# Table of density, density of states near the Fermi level and volume per atom for crystals of space group P4/nmm

This table holds calculated values of the density, density of states near the Fermi level and volume per atom for 7 crystals of space group P4/nmm. The calculations were done in CP2K at the optB88-vdW level. Unlike the other columns, the mean atomic mass needs no calculation of the crystal. The formula fixes it.

```json
[
  {"crystal": "HfTaSi", "mean atomic mass (u)": 129, "density (g/cm³)": 11.982, "DOS within 0.2 eV of the Fermi level (states/eV per atom)": 0.4, "volume per atom (Å³)": 17.902},
  {"crystal": "ZrTaSi", "mean atomic mass (u)": 100, "density (g/cm³)": 9.067, "DOS within 0.2 eV of the Fermi level (states/eV per atom)": 0.5, "volume per atom (Å³)": 18.330},
  {"crystal": "TaSiAs", "mean atomic mass (u)": 95, "density (g/cm³)": 9.489, "DOS within 0.2 eV of the Fermi level (states/eV per atom)": 0.3, "volume per atom (Å³)": 16.564},
  {"crystal": "TiTaSi", "mean atomic mass (u)": 86, "density (g/cm³)": 8.511, "DOS within 0.2 eV of the Fermi level (states/eV per atom)": 0.6, "volume per atom (Å³)": 16.707},
  {"crystal": "PtSO", "mean atomic mass (u)": 81, "density (g/cm³)": 10.215, "DOS within 0.2 eV of the Fermi level (states/eV per atom)": 0.6, "volume per atom (Å³)": 13.175},
  {"crystal": "SrRuN2", "mean atomic mass (u)": 54, "density (g/cm³)": 6.124, "DOS within 0.2 eV of the Fermi level (states/eV per atom)": 0.6, "volume per atom (Å³)": 14.691},
  {"crystal": "MoSO", "mean atomic mass (u)": 48, "density (g/cm³)": 5.626, "DOS within 0.2 eV of the Fermi level (states/eV per atom)": 0.6, "volume per atom (Å³)": 14.168}
]
```

For the volume per atom, the two extremes are ZrTaSi, at 18.330 Å³, and PtSO, at 13.175 Å³. Crystals with a larger volume per atom mostly have a higher mean atomic mass as well, although this is a tendency rather than a strict rule. An exception appears with ZrTaSi and HfTaSi. The mean atomic mass of ZrTaSi is lower (100 u, against 129 u for HfTaSi), even though ZrTaSi has the larger volume per atom (18.330 Å³, against 17.902 Å³). The series TiTaSi 16.707 Å³, ZrTaSi 18.330 Å³, HfTaSi 17.902 Å³ changes only one element, taken from successive rows of one group. The volume per atom goes up at some steps and down at others.